**Lattice parameter c and band gap for crystals of space group I-42d**

Calculations with r2SCAN+D3(BJ) in GPAW provided the lattice parameter c and band gap for the 11 crystals of space group I-42d in the following table.

```
crystal	c (Å)	band gap (eV)
Ga2GeSe	11.537	0.9
Ga2SiSe	11.461	1.4
AlCuSe2	10.999	1.6
AlAgTe2	12.022	1.8
AlCuTe2	11.936	1.8
LiInTe2	12.573	2.0
SnS2	10.263	2.2
SiSe2	9.190	2.7
LiInS2	11.175	2.7
GeS2	9.109	2.8
SiS2	8.738	3.4
```

The band gap ranges from 0.9 eV for Ga2GeSe to 3.4 eV for SiS2. There is a tendency for the band gap to be smaller where the lattice parameter c is larger. This does not hold for LiInTe2 and Ga2SiSe. The lattice parameter c of LiInTe2 is larger (12.573 Å against 11.461 Å), while its band gap is larger (2.0 eV against 1.4 eV). A further exception is found for AlAgTe2 and Ga2GeSe: AlAgTe2 has the larger lattice parameter c (12.022 Å against 11.537 Å), yet its band gap is larger, at 1.8 eV compared with 0.9 eV for Ga2GeSe. Split by whether they contain sulfur, the crystals give mean values of band gap of 2.8 eV for the 4 that do and 1.7 eV for those that do not. For SiS2 3.4 eV, GeS2 2.8 eV, SnS2 2.2 eV, which differ only in one element taken down a group, the band gap drops at each step.